Calculated minimum direct gaps for 8 crystals that contain tin (BLYP, VASP 6.6.1). Geometries: taken from a prior relaxation with PBE. The mean atomic mass is not a calculated result but follows from the formula. Not all of these crystals need be possible to make. The calculations do not settle that, and some exist only on paper.

```
crystal               mean atomic mass (u)  minimum direct gap (eV)
MgSnBi2O6 (Cm)                          66                      3.1
ZnSnBi2O6 (Cm)                          70                      2.9
TiSnPb2O6 (P4/mmm)                      68                      2.3
Hf4SiGeSn2O16 (Pmmm)                    55                      2.0
SiSn3O8 (Cmmm)                          43                      1.2
GeSnTeS (Cm)                            88                      0.6
SnPbTe2 (R-3m)                         145                      0.5
Sn3N4 (P31c)                            59                      0.2
```

MgSnBi2O6 has the largest minimum direct gap, at 3.1 eV. Sn3N4 has the smallest, at 0.2 eV. Between the mean atomic mass and the minimum direct gap there is no clear connection in this set. For the 5 entries that contain oxygen, the mean minimum direct gap comes to 2.3 eV, against 0.4 eV for the others.